For this screening we calculated the density, minimum optical phonon frequency and lattice parameter a of 6 crystals of space group P6/mmm using rev-vdW-DF2 as implemented in VASP, and the results are collected in the table. Mean atomic masses are included for reference. They come from the formulas, not from the calculations.

\begin{tabular}{lrrrr}
\hline
crystal & density (g/cm³) & mean atomic mass (u) & min. optical phonon at Γ (cm⁻¹) & a (Å) \\
\hline
TiB2 & 4.5 & 23 & 514 & 3.03 \\
ZrB2 & 6.1 & 38 & 452 & 3.16 \\
HfB2 & 11.2 & 67 & 442 & 3.13 \\
BaGa2 & 5.4 & 92 & 74 & 4.42 \\
SrGa2 & 4.9 & 76 & 67 & 4.32 \\
AgC12 & 2.7 & 19 & -31 & 4.26 \\
\hline
\end{tabular}

The minimum optical phonon frequency spans from -31 cm⁻¹ for AgC12 up to 514 cm⁻¹ for TiB2. Crystals with a larger lattice parameter a mostly have a lower minimum optical phonon frequency, though the trend is not strict. Compare BaGa2 with AgC12: the lattice parameter a is larger for BaGa2 (4.42 Å against 4.26 Å), while the minimum optical phonon frequency is higher (74 cm⁻¹ against -31 cm⁻¹). If a phonon frequency in this table is negative, read it as imaginary. In that case the structure is not stable as it stands.